## Change in volume per atom and distance to the site's neighbours for a set of point defects in crystals that contain vanadium

Calculations with MACE-MPA-0 in MACE gave the change in volume per atom and distance to the site's neighbours of 10 point defects in crystals that contain vanadium, which are collected in this table.

| crystal | crystal structure | defect | change in volume (%) | mean distance to neighbours (Å) |
|---|---|---|---|---|
| VN | NiAs type | Al-doped, cell of 36 atoms | -0.037 | 2.01 |
| ZrTi2VC4 | Pmmm | Mn-doped, cell of 32 atoms | -0.455 | 2.13 |
| NbVC2 | P-6m2 | N-doped, cell of 36 atoms | -0.338 | 2.19 |
| Ta2VC3 | I4/mmm | 25% Nb | 0.445 | 2.22 |
| ScV2BrN2 | P-6m2 | P-doped, cell of 24 atoms | -3.372 | 2.33 |
| VCu3S4 | P-43m | Sn-doped, cell of 32 atoms | 2.854 | 2.42 |
| V3Co2NiSi3 | P3m1 | Pd-doped, cell of 36 atoms | 1.206 | 2.49 |
| BiVO4 | I4_1/amd | Cd-doped, cell of 36 atoms | -0.671 | 2.50 |
| VCrAs2 | Pmc2_1 | 6.25% P | -1.058 | 2.57 |
| VCo4Ni3Si4 | Pm | Al-doped, cell of 24 atoms | 1.738 | 2.60 |

In this set of crystals, the change in volume per atom gave no clear indication of the distance to the site's neighbours. No crystal in the table had a change in volume per atom above that of Sn-doped VCu3S4, which was 2.854 %, or below that of P-doped ScV2BrN2, which was -3.372 %.